## Crystals that contain germanium: band gaps

The table lists the band gaps of 9 crystals that contain germanium, calculated with HSEsol in the unnamed code. Structures come from an earlier relaxation with r2SCAN+rVV10. Unlike the other columns, the mean atomic mass needs no calculation and follows from the formula.

```
crystal            mean atomic mass (u)  band gap (eV)
HfTi2GeO8 (Pmm2)                   39.6           3.83
MgGe3Sn2O6 (Pmm2)                  48.0           1.33
MgGe5O6 (Pmm2)                     40.3           1.20
MgGe4SnO6 (Pmm2)                   44.1           0.96
HfTi2GeS8 (Pmm2)                   50.3           0.87
MgGeSn4O6 (Pmm2)                   55.6           0.59
GeSb2S4 (R3m)                      63.5           0.35
GeSb2S4 (I-4m2)                    63.5           0.00
Ge2TeSe2S (P3m1)                   77.1           0.00
```

Sorting by band gap roughly reverses the order by mean atomic mass: a larger band gap mostly goes with a lower mean atomic mass. The tendency does not hold for MgGe3Sn2O6 and MgGe5O6. With a band gap of 1.33 eV against 1.20 eV, MgGe3Sn2O6 still has a mean atomic mass of 48.0 u, which is higher than the 40.3 u of MgGe5O6. The 4 crystals that contain sulfur have a mean band gap of 0.30 eV, the others one of 1.58 eV.